**Results for crystals that contain gallium: band gaps**

For 8 crystals that contain gallium, the band gaps were calculated with PBE using CP2K 2026.2. The results are tabulated below. The mean atomic mass was added from the formula and did not come from the calculations.

| crystal | structure | band gap (eV) | mean atomic mass (u) |
|---|---|---|---|
| YGa2InO6 | Cm | 1.95 | 43.92 |
| AlGa3In2P6 | Cm | 0.95 | 54.30 |
| Ga3InN4 | Pm | 0.82 | 47.50 |
| Ga2B3As2N3 | Cm | 0.55 | 36.37 |
| Al3Ga2Sb5 | R3m | 0.39 | 82.92 |
| Ga8SbP7 | Cm | 0.24 | 56.02 |
| TaNbGa6 | Cmmm | 0.00 | 86.52 |
| Ga3Au3Sn2 | Pmm2 | 0.00 | 129.69 |

Crystals with a larger band gap mostly had a lower mean atomic mass. One case ran the other way: AlGa3In2P6, with the larger band gap (0.95 eV against 0.55 eV for Ga2B3As2N3), had a mean atomic mass of 54.30 u, higher than the 36.37 u of Ga2B3As2N3. The mean band gap was 1.24 eV among the 3 crystals that contain indium and 0.24 eV among the rest.